**Comparing bulk modulus, elastic constant C11, elastic constant C33 and formation energy across crystals that contain gallium**

The table below lists the bulk modulus, elastic constant C11, elastic constant C33 and formation energy of 9 crystals that contain gallium, all calculated with MACE-MPA-0 in MACE.

```
crystal              bulk modulus (GPa)  C11 (GPa)  C33 (GPa)  formation energy (eV/atom)
Ga2Fe3Co3Ag2 (P4mm)                 121     185.62      141.9                        0.02
AlGa2PN2 (P3m1)                     107     175.31      220.2                       -0.54
Al2GaCu2 (P3m1)                      97     147.38      186.9                       -0.14
GaBP2 (R3m)                          95     143.56      228.8                       -0.12
Sc2GaInS6 (R3)                       80     123.18      119.0                       -1.16
Ga2Ge (I4/mcm)                       54      60.96       65.6                        0.10
Ga3SbAs2 (P3m1)                      52      92.79      106.9                       -0.26
GaIn2Sb2P (I-4m2)                    50      84.74       67.5                       -0.15
GaIn3Sb2As2 (P3m1)                   45      71.11       89.0                       -0.16
```

Most of the time, the crystals whose bulk modulus is higher are also the ones whose elastic constant C11 is higher. Ga2Ge and GaIn2Sb2P depart from this pattern. The bulk modulus is higher for Ga2Ge (54 GPa) than for GaIn2Sb2P (50 GPa), yet the elastic constant C11 of Ga2Ge, at 60.96 GPa, is lower than the 84.74 GPa found for GaIn2Sb2P. Looking at the bulk modulus, the two ends are Ga2Fe3Co3Ag2 (121 GPa) and GaIn3Sb2As2 (45 GPa).